Listed here are the density, mean nearest-neighbour distance and formation energy of 9 crystals that contain cobalt. All values were obtained from LDA calculations run in VASP 6.6.1.

```
crystal       structure  density (g/cm³)  mean nearest-neighbour distance (Å)  formation energy (eV/atom)
Al4CoNi2Ag       P4/mmm            6.614                               2.4851                       -0.50
TaCo12Mo3          R-3m           11.151                               2.4720                       -0.18
Fe2CoNi            Pmmm            9.498                               2.3868                        0.01
Fe5Co6Pt           Pmmm           10.526                               2.3829                        0.03
ZrHfCo4SiGe3       Amm2            9.178                               2.3504                       -0.64
Mn4CoIr3Si4          Pm           10.647                               2.3493                       -0.40
CoNiSiSn           P4mm            8.282                               2.3396                       -0.21
Co2Si          P6_3/mmc            8.002                               2.2692                       -0.52
CaCo2O4            Pnma            5.925                               1.9452                       -2.05
```

In terms of formation energy, Fe5Co6Pt comes out on top with 0.03 eV/atom, and CaCo2O4 at the bottom with -2.05 eV/atom. On the whole, formation energy increases along with density: where the density is higher, the formation energy is usually higher too. An exception is found for TaCo12Mo3 and Fe5Co6Pt: TaCo12Mo3 has the higher density of the two (11.151 g/cm³ against 10.526 g/cm³), yet its formation energy is lower (-0.18 eV/atom against 0.03 eV/atom). Volumes calculated with LDA tend to be slightly too small, so the densities come out slightly too high. Not all of these crystals are necessarily accessible in practice. Such calculations cannot show this, and some of the structures are hypothetical.